**Effective electron mass and band gap across crystals of four elements**

We ran PW91 in GPAW on 16 crystals of four elements. What came out is the effective electron mass and band gap you see in the table. One thing to know: the crystal structures came from an earlier relaxation with PBE. The mean atomic mass is just the formula, worked out. No calculation needed.

```
crystal	structure	electron mass (mₑ)	band gap (eV)	mean atomic mass (u)
Li2HfMoO6	C2	4.15	2.60	38.43
LiHf2BiO6	C2/m	1.58	3.22	66.89
Li16Nb2N8O	R-3	1.05	3.47	15.74
NaHf2BiO6	P4mm	0.97	2.77	68.49
KLaHf2O6	Amm2	0.79	3.55	63.10
SrAgAsS3	Cc	0.68	1.96	61.10
Si2GeSnO8	P1	0.67	3.11	31.29
Li2CdSiTe4	I-4	0.60	1.68	83.10
NaLiPtH4	I-4m2	0.53	2.13	32.72
BaLi2SnSe4	I-42m	0.47	1.59	73.23
ZnAl2P2I2	C2	0.46	1.11	62.16
Li16Sb2N8O	R-3	0.43	2.41	17.87
Si8GeSnC10	C222	0.32	1.36	26.81
LiAg3Br2Cl2	P4mm	0.26	0.83	70.16
Al4Sb2AsP	P1	0.18	0.81	57.17
ZnGaInTe4	I-4	0.09	0.87	108.62
```

Which crystal has the largest effective electron mass? That's Li2HfMoO6, at 4.15 mₑ. The smallest belongs to ZnGaInTe4, at 0.09 mₑ. Now compare the band gap with the effective electron mass. A larger band gap mostly comes with a larger effective electron mass. But look at KLaHf2O6 and Li2HfMoO6. KLaHf2O6 has the larger band gap, 3.55 eV against 2.60 eV. Yet its effective electron mass is smaller: 0.79 mₑ against 4.15 mₑ.